Using UPET 0.3.1 with PET-OMat-S, we computed formation energy and mean nearest-neighbour distance for 7 crystals that contain zirconium. The values follow.

| crystal | structure | formation energy (eV/atom) | mean nearest-neighbour distance (Å) |
|---|---|---|---|
| ZrTl | P4/nmm | 0.070 | 3.04 |
| Zr2V2SiGe | P4mm | −0.715 | 2.63 |
| Zr7HfSi8 | C2 | −0.924 | 2.60 |
| Mg2ZrHfS6 | R3 | −1.474 | 2.53 |
| ZrPt2SnS8 | C2/m | −0.614 | 2.45 |
| ZrCo3B2 | P6/mmm | −0.578 | 2.19 |
| ZrHfMo4N6 | C2/m | −0.750 | 2.14 |

The mean nearest-neighbour distance and the formation energy show no clear relation in this table. Values of mean nearest-neighbour distance run from 2.14 Å (ZrHfMo4N6) up to 3.04 Å (ZrTl).